### Shear modulus and elastic constant C44 of crystals of the Cu3Au type

The table below lists shear modulus and elastic constant C44 for 10 crystals of the Cu3Au type. All values are calculated, using EAM in LAMMPS.

```
crystal  shear modulus (GPa)  C44 (GPa)
FeCu3                   40.5         73
FeCo3                   50.4         98
FeAg3                   46.6         66
Cu3Ag                   49.0         75
PdPt3                   64.1         82
TiAg3                   30.9         50
Al3Ag                   27.5         33
AlPd3                   43.3         60
NiPd3                   53.2         78
FePt3                   78.4        101
```

Crystals with a higher elastic constant C44 mostly have a higher shear modulus as well. It's a tendency, not a rule. FeAg3 and FeCu3 are a counterexample. With 73 GPa against 66 GPa, FeCu3 has the higher elastic constant C44. But its shear modulus is lower: 40.5 GPa, against 46.6 GPa for FeAg3. For elastic constant C44, FePt3 is at the top with 101 GPa. Al3Ag is at the bottom with 33 GPa. Of these crystals, 4 contain silver. Their mean elastic constant C44 is 56 GPa, against 82 GPa for the rest.